The 8 crystals that contain tellurium in the table were treated with MACE-MPA-0+D3(BJ) in MACE 0.3.16, and their mean nearest-neighbour distance, maximum zone-centre phonon frequency without LO shift and shear modulus are given as calculated.

```
crystal        structure  mean nearest-neighbour distance (Å)  max. phonon at Γ, no LO shift (cm⁻¹)  shear modulus (GPa)
Bi2Te3              R-3m                                3.105                                   156                   18
BaSrTeO           P4/mmm                                3.083                                   181                   28
BiSb3Te3Se3          R3m                                2.951                                   186                   17
CdTe2               Pa-3                                2.835                                   174                   14
Mo4Te6SeS             Pm                                2.622                                   358                   23
AlGaCu2Te2Se2         C2                                2.460                                   321                   23
In2Cu2TeS3            C2                                2.381                                   300                   20
HfTeO4              Cmmm                                2.110                                   659                   60
```

Crystals with a higher maximum zone-centre phonon frequency without LO shift tend to have a higher shear modulus as well. In2Cu2TeS3 is an exception: its maximum zone-centre phonon frequency without LO shift is higher than that of BaSrTeO (300 cm⁻¹ against 181 cm⁻¹), yet its shear modulus is lower (20 GPa against 28 GPa). HfTeO4 has the highest shear modulus in the table, at 60 GPa, and CdTe2 the lowest, at 14 GPa.